## Calculated density and minimum direct gap of crystals of three elements

The following table gives 9 crystals of three elements together with their density and minimum direct gap, as obtained from AM05 calculations run in VASP 6.6.1. Unlike the other columns, the mean atomic mass needs no calculation of this kind, since it is fixed by the formula.

| crystal | structure | density (g/cm³) | mean atomic mass (u) | minimum direct gap (eV) |
|---|---|---|---|---|
| HfPbO3 | cubic perovskite | 10.43 | 87 | 2.4 |
| ScPtSb | half-Heusler | 9.58 | 121 | 0.9 |
| BaHgO2 | R-3m | 6.33 | 92 | 2.8 |
| GeSnO4 | I-4m2 | 5.75 | 43 | 1.8 |
| MgPbS2 | R-3m | 5.67 | 74 | 1.4 |
| Cd4Se3S | Cm | 5.39 | 90 | 0.7 |
| TiSnO4 | I-4m2 | 5.01 | 38 | 2.7 |
| TiGeO3 | P4mm | 4.44 | 34 | 2.6 |
| ScAlN2 | P-4m2 | 3.37 | 25 | 2.9 |

The density is highest for HfPbO3 (10.43 g/cm³) and lowest for ScAlN2 (3.37 g/cm³). Crystals with a higher mean atomic mass tend to have a higher density as well, although the trend is not strict.

One exception is worth pointing out: BaHgO2 has a higher mean atomic mass than HfPbO3 (92 u against 87 u), but its density is lower, 6.33 g/cm³ compared with 10.43 g/cm³. The lower density of BaHgO2 compared with HfPbO3 comes from the larger space its atoms occupy, 24.26 Å³ per atom against 13.82 Å³. This is enough to overcome the heavier atoms of BaHgO2, because density is simply mass per atom divided by volume per atom. Cd4Se3S and GeSnO4 likewise do not follow this pattern. With 90 u, Cd4Se3S has a higher mean atomic mass than GeSnO4, which has 43 u, but the density of Cd4Se3S (5.39 g/cm³) is lower than that of GeSnO4 (5.75 g/cm³). Although the atoms of Cd4Se3S are heavier than those of GeSnO4, Cd4Se3S is the less dense crystal. This is because each atom occupies more space, 27.70 Å³ compared with 12.30 Å³. Density depends only on mass and volume per atom, so the larger volume more than makes up for the heavier atoms.